**The lattice parameter a and band gap of crystals of space group P-62m that contain nitrogen**

The table lists 12 crystals of space group P-62m that contain nitrogen with their lattice parameter a and band gap. All values were calculated with PBE+D3(BJ) in Quantum ESPRESSO 7.5.

| crystal | a (Å) | band gap (eV) |
|---|---|---|
| Cu4C2N3F3 | 4.70 | 0.00 |
| Li4C2N3F3 | 4.82 | 0.00 |
| Au4C2N3F3 | 4.90 | 0.00 |
| Ag4C2N3F3 | 5.09 | 0.00 |
| Al2GaB3P3N3 | 5.49 | 0.18 |
| AlGa2B3P3N3 | 5.52 | 0.22 |
| Al3B3SbP2N3 | 5.62 | 0.00 |
| Al2GaB3As3N3 | 5.66 | 0.54 |
| AlGa2B3As3N3 | 5.68 | 0.55 |
| Al3B3Sb2PN3 | 5.81 | 0.00 |
| Sr2H3NO6 | 6.63 | 2.86 |
| Ba2H3NO6 | 6.98 | 2.79 |

Crystals with a larger band gap mostly have a larger lattice parameter a as well. An exception to the trend: AlGa2B3P3N3 has a larger band gap than Al3B3Sb2PN3 (0.22 eV against 0.00 eV), but a smaller lattice parameter a (5.52 Å against 5.81 Å). The mean lattice parameter a is 4.88 Å for the 4 crystals that contain carbon, and 5.92 Å for the others.